**Computed Fermi velocities for crystals of two elements**

The table lists the Fermi velocities of 18 crystals of two elements, calculated with MS2 in GPAW 26.7.0. The crystal structures had been relaxed beforehand with r2SCAN. The column for mean atomic mass is derived from the formula alone.

```
crystal	mean atomic mass (u)	mean Fermi velocity (×10⁵ m/s)
TiPt3 (Cu3Au type)	158.28	2.95
NbP (WC type)	61.94	3.37
CuPd2 (I4/mmm)	92.13	3.37
Ta2Ru (I4/mmm)	154.32	3.75
NbCd (Pmma)	102.66	3.95
ZrSi (Cmmm)	59.65	4.61
TiSi (Cmmm)	37.98	4.76
Cu3Ir (Cmmm)	95.71	5.08
TaPd (P4/mmm)	143.69	5.14
AlRu (CsCl type)	64.03	5.57
ScNi (CsCl type)	51.82	6.30
NiP (Cmcm)	44.83	6.85
NbGe2 (I4/mmm)	79.39	7.12
InAs (NiAs type)	94.87	7.48
Ag3Pt (Cu3Au type)	129.67	8.31
InAs (rock salt)	94.87	8.31
HfC2 (P6/mmm)	67.50	9.01
InAg (P4/mmm)	111.34	12.19
```

InAg has the highest Fermi velocity in the table (12.19 ×10⁵ m/s), and TiPt3 has the lowest Fermi velocity (2.95 ×10⁵ m/s). Mean atomic mass and Fermi velocity show no consistent trend with respect to each other here. Crystals that contain indium, 3 in total, average 9.33 ×10⁵ m/s in Fermi velocity. The remaining crystals average 5.34 ×10⁵ m/s.